For 11 crystals that contain sulfur, the band gap and effective hole mass were calculated with LDA using PySCF, and the results are collected in the following table. Structural relaxation was done separately, with r2SCAN+D3(BJ), before the properties were calculated. While the other quantities were calculated, the mean atomic mass is obtained simply from the formula.

```
crystal    structure  mean atomic mass (u)  band gap (eV)  hole mass (mₑ)
Mo2TeSe2S         Pm                 84.92           0.58           1.008
Sn3Se4S2       P-3m1                 81.79           0.49           0.487
Hf2SeS3           Cm                 88.69           0.72           0.283
W2Mo2Se7S         Pm                 95.37           0.83           0.859
WMoSe2S2          Cm                 83.64           0.76           0.820
As3PS6            Pm                 44.81           0.47           0.535
W2SeS3            Pm                 90.47           1.00           0.668
Sn4Se5S3          Cm                 80.49           0.65           1.091
WSeS              Cm                 98.29           0.96           0.713
W4Se3S5           Pm                 94.38           0.90           0.706
Sb4Se3S3      Pmc2_1                 82.01           0.83           0.743
```

Of all the entries, As3PS6 shows the smallest band gap and W2SeS3 the largest, with values of 0.47 eV and 1.00 eV respectively. In general, the band gap is larger where the mean atomic mass is higher, with some exceptions. A case that does not fit is that of Hf2SeS3 and Sb4Se3S3. The mean atomic mass is 88.69 u for Hf2SeS3 and 82.01 u for Sb4Se3S3, and the band gap is 0.72 eV and 0.83 eV, so the crystal with the higher mean atomic mass here has the smaller band gap. Likewise, W2Mo2Se7S has a higher mean atomic mass than W2SeS3 (95.37 u and 90.47 u, respectively), and yet its band gap is smaller, with 0.83 eV compared with 1.00 eV. Grouping the table shows a difference in band gap: a mean of 0.89 eV for the 5 crystals that contain tungsten, and 0.62 eV for the rest.